Using SIESTA 5.4.2 with PBE, we obtained the maximum atomic spin moment and gap between filled and empty levels of 13 point defects in crystals that contain zirconium, listed below. Before the calculations, the structures were relaxed using PBEsol.

```
crystal	crystal structure	defect	max. spin moment of an atom (μB)	gap between filled and empty levels (eV)
ZrHfGe2O8	I-4	Al-doped, cell of 24 atoms	0.12	0.000
ZrHfO4	Cmmm	Zr vacancy, cell of 23 atoms	0.79	0.000
ZrHfTiGeO8	I-4	Li interstitial, cell of 25 atoms	0.39	0.000
Ba2ZrTiO6	P4mm	N-doped, cell of 40 atoms	0.72	0.000
Ba2ZrHfO6	P4/mmm	8.33% N	0.77	0.000
ZrGe3O8	Pmmm	Ge vacancy (site 3 of 3), cell of 35 atoms	0.76	0.000
Zr3HfO8	Pmm2	Bi-doped, cell of 24 atoms	0.16	0.053
ZrTiO4	P2/c	Zr vacancy, cell of 35 atoms	0.00	0.076
Zr3Ge3N8	R3	Sc-doped, cell of 28 atoms	0.41	0.112
ZrHf2Si3N8	P1	N vacancy (site 1 of 8), cell of 27 atoms	0.20	0.230
ZrO2	Pnma	12.5% N	0.66	0.461
Li4ZrO4	Cmcm	12.5% N	0.72	0.494
Zr3Si3N8	R3	F interstitial, cell of 29 atoms	0.42	0.787
```

For the 10 crystals that contain oxygen, the gap between filled and empty levels averages 0.108 eV. The other crystals average 0.376 eV. The maximum atomic spin moment does not follow the gap between filled and empty levels in any obvious way here.